## Crystals that contain tellurium: volume per atom, elastic constant C44, formation energy and Debye temperature

This table reports calculated volume per atom, elastic constant C44, formation energy and Debye temperature for 8 crystals that contain tellurium. The calculations were made with SevenNet-l3i5 in SevenNet. Calculations of this kind do not show whether all of these crystals can be made, and some of them exist only on paper.

| crystal | volume per atom (Å³) | C44 (GPa) | formation energy (eV/atom) | elastic Debye temperature (K) |
|---|---|---|---|---|
| Hg5Te4Se (I-4m2) | 35.683 | 17.50 | -0.1759 | 129.2 |
| PbTe (rock salt) | 35.411 | 12.30 | -0.4192 | 166.5 |
| Zn2CdHg3Te6 (P3m1) | 34.386 | 11.53 | -0.3002 | 144.0 |
| Zn4CdTe4Se (R3m) | 29.630 | 15.51 | -0.4981 | 194.2 |
| Zn6Te4SeS (P3) | 26.964 | 16.03 | -0.5351 | 211.7 |
| Zn3Te2S (I-4m2) | 26.303 | 31.66 | -0.5488 | 232.4 |
| Be3CdTe4 (P-43m) | 26.227 | 28.39 | -0.3600 | 230.1 |
| Al3Te2S (P-3m1) | 21.805 | 40.98 | -0.2444 | 299.6 |

The elastic constant C44 ranges from 11.53 GPa for Zn2CdHg3Te6 to 40.98 GPa for Al3Te2S. Crystals with a higher elastic constant C44 mostly have a higher Debye temperature as well. The tendency does not hold for Hg5Te4Se and PbTe. The elastic constant C44 is 17.50 GPa for Hg5Te4Se and 12.30 GPa for PbTe, so it is higher for Hg5Te4Se, whereas the Debye temperature of Hg5Te4Se (129.2 K) is lower than that of PbTe (166.5 K). The 3 crystals that contain sulfur have a mean elastic constant C44 of 29.56 GPa, and the others one of 17.05 GPa.